## Table of density and volume per atom for crystals that contain selenium

Using CP2K 2026.2, the density and volume per atom of 8 crystals that contain selenium were calculated with optB88-vdW. The results are tabulated below.

| crystal | structure | density (g/cm³) | volume per atom (Å³) |
|---|---|---|---|
| Cd4SeS3 | Cm | 4.77 | 27.170 |
| BaSe2 | I4/mmm | 4.90 | 33.353 |
| NaInSe2 | R-3m | 4.93 | 24.900 |
| Al2GaInSe6 | R3 | 5.13 | 23.068 |
| VMo3Se8 | Pmm2 | 6.30 | 21.334 |
| HfPt2TeSeS4 | Cm | 7.38 | 22.599 |
| RuSe2 | Pa-3 | 7.75 | 18.490 |
| W2Se3S | C2/m | 8.47 | 20.805 |

The density is highest for W2Se3S and lowest for Cd4SeS3, with values of 8.47 g/cm³ and 4.77 g/cm³ respectively. Crystals with a higher density mostly have a smaller volume per atom. An exception is seen for BaSe2 and Cd4SeS3: BaSe2 has the higher density of the two (4.90 g/cm³ against 4.77 g/cm³), yet its volume per atom is larger (33.353 Å³ against 27.170 Å³). The crystals BaSe2 and NaInSe2 have nearly the same density (4.90 g/cm³ and 4.93 g/cm³) but clearly different values of volume per atom (33.353 Å³ and 24.900 Å³).